### Calculated surface energy and band gap of films with (11-20) faces

Each of the 7 films with (11-20) faces below appears with its surface energy and band gap. The values come from calculations with r2SCAN in VASP.

```
crystal,crystal structure,film,surface energy (J/m²),band gap (eV)
CsClO3(11-20),R3m,9.5 Å,0.184,5.9
AlIn2SbAs2(11-20),P3m1,4.3 Å,0.418,1.8
CdSn2As2(11-20),R-3m,4.0 Å,0.484,0.0
InAs(11-20),wurtzite,8.6 Å,0.498,1.4
CaSi2(11-20),R-3m,7.6 Å,1.203,0.0
GeC5(11-20),P3m1,4.1 Å,1.512,0.0
Al6Ni2CuPt(11-20),P3m1,6.1 Å,1.615,0.0
```

Crystals with a larger band gap tend to have a lower surface energy. InAs(11-20) and CdSn2As2(11-20) run against this trend: InAs(11-20) has the larger band gap (1.4 eV against 0.0 eV), yet its surface energy is higher, 0.498 J/m² against 0.484 J/m².